The table lists the density, volume per atom and formation energy of 20 crystals of two elements, calculated with AM05 in VASP. The mean atomic mass is taken from the formula rather than from the calculations.

\begin{tabular}{lrrrrr}
\hline
crystal & structure & mean atomic mass (u) & density (g/cm³) & volume per atom (Å³) & formation energy (eV/atom) \\
\hline
CuPt3 & Pmmm & 162 & 19.0 & 14.152 & -0.05 \\
W2Ge & I4/mcm & 147 & 16.2 & 15.014 & 0.27 \\
TaMo & P4/nmm & 138 & 14.1 & 16.327 & -0.13 \\
W2B & Pbcn & 126 & 16.4 & 12.766 & -0.10 \\
SiPb & I-4m2 & 118 & 8.3 & 23.463 & 0.53 \\
In2Cu & P4/mmm & 98 & 7.8 & 20.773 & 0.08 \\
TaC & rock salt & 96 & 14.7 & 10.911 & -0.65 \\
CoMo2 & fluorite & 84 & 9.2 & 15.071 & 0.69 \\
HfTi3 & Pmmm & 81 & 7.5 & 17.916 & 0.08 \\
Cu7Au & Fm-3m & 80 & 11.0 & 12.157 & 0.00 \\
Ti3Ag & I4/mmm & 63 & 6.4 & 16.396 & 0.06 \\
TiAs & rock salt & 61 & 6.1 & 16.754 & -0.87 \\
Al3Pd2 & P-3m1 & 59 & 6.2 & 15.747 & -0.77 \\
Cr2Ga & I4/mmm & 58 & 8.0 & 12.036 & -0.08 \\
Zn3P2 & Pn-3m & 52 & 4.8 & 17.748 & 0.01 \\
ZrC & zinc blende & 52 & 5.3 & 16.062 & -0.19 \\
NaBr & P6\_3/mmc & 51 & 2.6 & 32.953 & -1.56 \\
MgAl & Fd-3m & 26 & 2.2 & 19.056 & 0.06 \\
SiC & P6\_3mc & 20 & 3.2 & 10.322 & -0.26 \\
SiC & NiAs type & 20 & 4.0 & 8.304 & 0.41 \\
\hline
\end{tabular}

Of all entries, CuPt3 has the highest density (19.0 g/cm³) and MgAl the lowest (2.2 g/cm³). Crystals with a higher density mostly have a higher mean atomic mass as well.

Cu7Au and In2Cu go against this tendency. The density of Cu7Au is higher (11.0 g/cm³ against 7.8 g/cm³), yet its mean atomic mass is lower: 80 u against 98 u. In2Cu has the heavier atoms yet is the less dense of the two. Its atoms take up more room, with a volume per atom of 20.773 Å³ against 12.157 Å³ for Cu7Au. Since density is mean atomic mass divided by volume per atom, this larger volume accounts for the lower density. Splitting the table gives a mean density of 12.6 g/cm³ for the 3 crystals that contain copper and 8.0 g/cm³ for all others.